**Young's modulus, Debye temperature and longitudinal speed of sound for crystals of four elements**

For 12 crystals of four elements we calculated the Young's modulus, Debye temperature and longitudinal speed of sound with r2SCAN in the unnamed plane-wave code. The values are set out in the following table. Mean atomic mass is included for reference. It is set by the formula and is not a calculated quantity.

| crystal | structure | Young's modulus (GPa) | elastic Debye temperature (K) | longitudinal speed of sound (km/s) | mean atomic mass (u) |
|---|---|---|---|---|---|
| HfTi2C2N | I4mm | 483 | 748 | 8.1 | 52 |
| ZrHfTi2N4 | P4mm | 414 | 679 | 7.8 | 53 |
| Ba3ZrSn2O9 | P4/mmm | 251 | 524 | 6.6 | 59 |
| Ba2AlOsO6 | Fm-3m | 255 | 512 | 6.3 | 59 |
| MnAlNiRh | Pmmm | 223 | 470 | 6.1 | 61 |
| ZrHfSiC | P4/mmm | 244 | 459 | 6.0 | 77 |
| Al5Ga3As4P4 | Cm | 115 | 423 | 6.1 | 48 |
| LaYTa2O8 | C2 | 176 | 421 | 5.6 | 60 |
| Al4NiPt2Ru | Pmmm | 191 | 371 | 5.4 | 82 |
| Al2In2BiAs3 | Pm | 80 | 265 | 4.3 | 90 |
| WMoPb2O8 | I-4 | 71 | 253 | 3.8 | 69 |
| LaSc2S4I | P4/mmm | 44 | 237 | 4.8 | 60 |

The highest Young's modulus belongs to HfTi2C2N (483 GPa) and the lowest to LaSc2S4I (44 GPa). A higher Debye temperature tends to go with a higher Young's modulus, although not in every case.

Compare Al5Ga3As4P4 with Al4NiPt2Ru: Debye temperature 423 K against 371 K, Young's modulus 115 GPa against 191 GPa. Here the higher Debye temperature comes with a lower Young's modulus, contrary to the tendency. The 3 crystals that contain hafnium have a mean Young's modulus of 380 GPa, against 156 GPa for the remainder.

These results say nothing about whether every crystal listed can be synthesised. Some are known only from calculation.